### Calculated minimum optical phonon frequency, density and maximum zone-centre phonon frequency without LO shift for crystals that contain oxygen

We calculated the minimum optical phonon frequency, density and maximum zone-centre phonon frequency without LO shift of 9 crystals that contain oxygen with MACE-MPA-0+D3(BJ). The runs were done in MACE 0.3.16. The table below collects the results. The mean atomic mass is not a computed result. It follows directly from the chemical formula.

| crystal | structure | min. optical phonon at Γ (cm⁻¹) | density (g/cm³) | max. phonon at Γ, no LO shift (cm⁻¹) | mean atomic mass (u) |
|---|---|---|---|---|---|
| Mg2N2O7 | C2/m | -600.68 | 3.00 | 1089 | 17.1 |
| PbTiO3 | cubic perovskite | -154.99 | 8.17 | 476 | 60.6 |
| Na3GaO3 | C2/m | -34.76 | 3.27 | 663 | 26.7 |
| KLaAu4O8 | I-4 | 91.03 | 9.07 | 601 | 78.1 |
| Li2TaSbO6 | R-3 | -130.13 | 6.44 | 832 | 41.3 |
| HfTiAl4O10 | Amm2 | 125.44 | 4.81 | 859 | 30.9 |
| K4IrO4 | I4/m | 107.55 | 4.23 | 645 | 45.8 |
| LaLuAl2O6 | R32 | -107.11 | 7.40 | 765 | 46.4 |
| ZrHfSn2O8 | Cmm2 | 99.31 | 6.96 | 752 | 52.9 |

The maximum zone-centre phonon frequency without LO shift spans from 476 cm⁻¹ for PbTiO3 to 1089 cm⁻¹ for Mg2N2O7. In most cases, the crystals with a higher maximum zone-centre phonon frequency without LO shift have a lower mean atomic mass.

Compare Li2TaSbO6 with Na3GaO3. The maximum zone-centre phonon frequency without LO shift is higher for Li2TaSbO6 (832 cm⁻¹ against 663 cm⁻¹). The mean atomic mass is higher for Li2TaSbO6 (41.3 u against 26.7 u). ZrHfSn2O8 and K4IrO4 form one more exception. The higher maximum zone-centre phonon frequency without LO shift belongs to ZrHfSn2O8 (752 cm⁻¹, compared with 645 cm⁻¹ for K4IrO4). The mean atomic mass of ZrHfSn2O8, at 52.9 u, is higher than the 45.8 u found for K4IrO4.

A negative phonon frequency in this table corresponds to an imaginary mode. This result implies that the crystal is not stable in the given structure.